### Films with (100) faces: electron affinity and minimum direct gap

The table below holds 8 films with (100) faces. Its columns give the electron affinity and minimum direct gap. The values come from calculations with LDA in GPAW 26.7.0. The crystal structures were relaxed beforehand with r2SCAN.

\begin{tabular}{lrrrr}
\hline
crystal & crystal structure & film & electron affinity (eV) & minimum direct gap (eV) \\
\hline
HfO2(100) & rutile & 12.0 Å & 4.06 & 3.9 \\
LiC(100) & Immm & 7.3 Å & 2.89 & 3.5 \\
ZrSO(100) & P4/nmm & 9.0 Å & 4.68 & 1.6 \\
TlS(100) & I4/mcm & 7.7 Å & 4.62 & 1.3 \\
Ga2Te5(100) & I4/m & 11.8 Å & 4.68 & 1.1 \\
GaIn2SbAs2(100) & Imm2 & 8.6 Å & 4.22 & 0.8 \\
GaTlSe2(100) & I4/mcm & 4.0 Å & 5.01 & 0.8 \\
AlIn2As3(100) & I-4m2 & 6.3 Å & 4.88 & 0.8 \\
\hline
\end{tabular}

Look at the electron affinity and the minimum direct gap side by side. Where the electron affinity is larger, the minimum direct gap is mostly smaller. ZrSO(100) and GaIn2SbAs2(100) do not fit the tendency. ZrSO(100) has a larger electron affinity (4.68 eV, against 4.22 eV for GaIn2SbAs2(100)). Its minimum direct gap is larger all the same (1.6 eV, against 0.8 eV).